What follows is a table of minimum direct gaps for 15 crystals of four elements, computed with PBE+D3(BJ) in SIESTA. The crystal structures themselves had been relaxed beforehand with a different method, PBEsol. I should add that the mean atomic mass was not calculated in the runs. You get it from the formula alone.

| crystal | structure | mean atomic mass (u) | minimum direct gap (eV) |
|---|---|---|---|
| RbCOF3 | P2_1/c | 28.4 | 6.473 |
| SiGeSnN4 | Pm | 39.4 | 1.809 |
| Li12Au4SO11 | Amm2 | 38.5 | 1.594 |
| K2GaAgF6 | Fm-3m | 37.0 | 2.142 |
| CsRbPb2I6 | P4/mmm | 139.4 | 1.243 |
| SiGe4SnN8 | Pm | 39.2 | 1.945 |
| MgZn2CdO4 | Cm | 41.4 | 0.879 |
| Ba2CaB2O6 | C2/m | 39.3 | 4.270 |
| SrGaSiH | P3m1 | 46.6 | 1.197 |
| MgCd2HgTe4 | Pm | 120.0 | 0.849 |
| K2TlAgF6 | Fm-3m | 50.4 | 0.318 |
| Al4Sb2AsP | R3m | 57.2 | 0.602 |
| AlGa2AsP2 | I-4m2 | 50.5 | 1.501 |
| MgZn2CdO4 | P3m1 | 41.4 | 0.508 |
| MgZnSeS | R3m | 50.2 | 1.873 |

- RbCOF3 has the largest minimum direct gap in the table, at 6.473 eV. The smallest minimum direct gap belongs to K2TlAgF6, at 0.318 eV.
- As a rough guide, the crystals whose mean atomic mass is higher are mostly the ones whose minimum direct gap is smaller.
- An example that does not fit is CsRbPb2I6, whose mean atomic mass of 139.4 u is higher than the 41.4 u of MgZn2CdO4 (P3m1), while its minimum direct gap, at 1.243 eV, is larger than the 0.508 eV of MgZn2CdO4 (P3m1).